Transverse speed of sound, shear modulus and lattice parameter a across a set of crystals with the Heusler structure

I ran PBEsol calculations in VASP for 13 crystals with the Heusler structure, and the table gives the resulting transverse speed of sound, shear modulus and lattice parameter a.

```
crystal	transverse speed of sound (km/s)	shear modulus (GPa)	a (Å)
VAlFe2	4.6	147	5.6396
NbAlRu2	3.7	126	6.1233
Mn2ReSi	3.2	116	5.7036
Ti2PtMo	3.0	96	6.2101
TiTaNb2	1.7	27	6.5081
Hf2CoPd	1.6	35	6.4022
ZrGaCo2	3.0	77	5.9782
LiRuPb2	1.2	18	6.6971
ZnNi2Pb	1.3	20	6.0964
Cs2HgS	1.2	8	8.2780
Sc2ZnCd	2.7	40	6.8026
Ga2CoRu	3.1	97	5.8469
NbV2W	2.0	42	6.1694
```

In terms of lattice parameter a, Cs2HgS was at the top with 8.2780 Å and VAlFe2 at the bottom with 5.6396 Å. There was a general tendency for a higher shear modulus to go with a smaller lattice parameter a. Ti2PtMo and ZnNi2Pb did not fit this. The shear modulus of Ti2PtMo was higher (96 GPa against 20 GPa), but its lattice parameter a was larger, 6.2101 Å against 6.0964 Å.